The table lists the bulk modulus and Young's modulus of 17 crystals that contain cadmium, as calculated with PET-OMat-S+D3(BJ) in UPET.

| crystal | structure | bulk modulus (GPa) | Young's modulus (GPa) |
|---|---|---|---|
| Cd2HgCl6 | C2/m | 20.6 | 22 |
| MgCdCl4 | P2/m | 21.3 | 26 |
| Mg3Zn2CdHg2Te8 | C2 | 40.2 | 38 |
| Cd3HgTe2SeS | Cm | 41.5 | 36 |
| Cd5SnSeS5 | Cm | 41.6 | 34 |
| Cd4HgTe3Se2 | Imm2 | 42.6 | 34 |
| Cd2AsP3 | C2 | 44.9 | 56 |
| Cd4Te2SeS | Pmm2 | 46.1 | 36 |
| Cd4HgSe5 | Imm2 | 49.2 | 37 |
| Cd5TeSeS3 | Imm2 | 52.5 | 40 |
| ZnCd3Se3S | Pm | 54.3 | 46 |
| ZnCdSe2 | P3m1 | 54.5 | 50 |
| CdHgS2 | P3m1 | 57.0 | 42 |
| ZnCd3S4 | Pmm2 | 62.0 | 53 |
| Zn4Be2Cd3Hg3S12 | Cm | 65.8 | 61 |
| Zn3CdO4 | Pmm2 | 123.7 | 91 |
| V2Cd2O7 | Fd-3m | 172.6 | 227 |

- Crystals with a higher bulk modulus tend to have a higher Young's modulus as well.
- CdHgS2 and Cd2AsP3 go against this. Although the bulk modulus of CdHgS2 (57.0 GPa) is higher than that of Cd2AsP3 (44.9 GPa), a lower Young's modulus is obtained for CdHgS2: 42 GPa against 56 GPa.
- The highest Young's modulus in the table is found for V2Cd2O7 (227 GPa), the lowest for Cd2HgCl6 (22 GPa).